For 8 crystals of four elements, the volume per atom, density and minimum direct gap were calculated with rVV10+U using the unnamed code. The results are collected in the following table. The column for mean atomic mass is computed from the formula of each crystal and is independent of the method used.

<table>
<tr><th>crystal</th><th>mean atomic mass (u)</th><th>volume per atom (Å³)</th><th>density (g/cm³)</th><th>minimum direct gap (eV)</th></tr>
<tr><td>HfTiPb2O6 (Pmm2)</td><td>73.7</td><td>14.021</td><td>8.73</td><td>2.75</td></tr>
<tr><td>ZrTiPb2O6 (Pmm2)</td><td>64.9</td><td>14.203</td><td>7.59</td><td>2.70</td></tr>
<tr><td>KLaHf2O6 (Amm2)</td><td>63.1</td><td>14.301</td><td>7.33</td><td>3.69</td></tr>
<tr><td>YAl2BiO6 (I-42m)</td><td>44.8</td><td>10.768</td><td>6.91</td><td>2.66</td></tr>
<tr><td>LuYAl2O6 (I-42m)</td><td>41.4</td><td>10.275</td><td>6.69</td><td>3.77</td></tr>
<tr><td>KLaSn2O6 (P4/mmm)</td><td>51.1</td><td>13.970</td><td>6.08</td><td>1.58</td></tr>
<tr><td>KLaZr2O6 (Amm2)</td><td>45.6</td><td>14.546</td><td>5.21</td><td>3.44</td></tr>
<tr><td>YScAl2O6 (I-42m)</td><td>28.4</td><td>10.019</td><td>4.70</td><td>2.95</td></tr>
</table>

No crystal in the table exceeds the density of HfTiPb2O6, which is 8.73 g/cm³, and none falls below that of YScAl2O6, which is 4.70 g/cm³. As a rule, the crystals whose mean atomic mass is higher are also those whose density is higher. The tendency is not without exceptions. Not every pair follows the trend, however. KLaSn2O6 has a higher mean atomic mass than YAl2BiO6, with 51.1 u compared with 44.8 u, but its density of 6.08 g/cm³ is lower than the 6.91 g/cm³ of YAl2BiO6. The lower density of KLaSn2O6 compared with YAl2BiO6, despite its heavier atoms, follows from its volume per atom of 13.970 Å³, which exceeds the 10.768 Å³ of YAl2BiO6. For YAl2BiO6 and KLaZr2O6, the mean atomic mass values of 44.8 u and 45.6 u are nearly equal, whereas the density values of 6.91 g/cm³ and 5.21 g/cm³ are not.